Here we have 11 crystals that contain tin. Their minimum optical phonon frequency and maximum zone-centre phonon frequency without LO shift were computed with PET-OMat-S, using UPET.

| crystal | min. optical phonon at Γ (cm⁻¹) | max. phonon at Γ, no LO shift (cm⁻¹) |
|---|---|---|
| Sn2Pb2TeSe3 (Pmmm) | −74 | 139 |
| Hf4ZnSn (C2/m) | 70 | 165 |
| Cu2AuSn (Amm2) | 25 | 191 |
| Ni4CuSn2Sb (I4/mmm) | −109 | 227 |
| LaNi2GeSn (I4mm) | −25 | 240 |
| TiSnSe4 (Cmmm) | −58 | 246 |
| LiZnAuSn (F-43m) | 80 | 246 |
| ZnAu2SnS4 (I-42m) | −31 | 288 |
| Mo3Ge5Sn2 (I-4m2) | −113 | 370 |
| Sc2Al2Sn (P4/mbm) | 58 | 373 |
| SnC4 (R3m) | 44 | 1212 |

In this table, the minimum optical phonon frequency and the maximum zone-centre phonon frequency without LO shift show no clear relation to each other. Of all entries, LiZnAuSn has the highest minimum optical phonon frequency, at 80 cm⁻¹, and Mo3Ge5Sn2 the lowest, at −113 cm⁻¹. Averaged over the 3 crystals that contain zinc, the minimum optical phonon frequency is 40 cm⁻¹, compared with −32 cm⁻¹ for the rest. Negative numbers in this table are not errors. They stand for imaginary frequencies, and an imaginary frequency shows that the structure is not stable in the form given. Whether all of these crystals can be made is not something these calculations show. A few of them exist only on paper.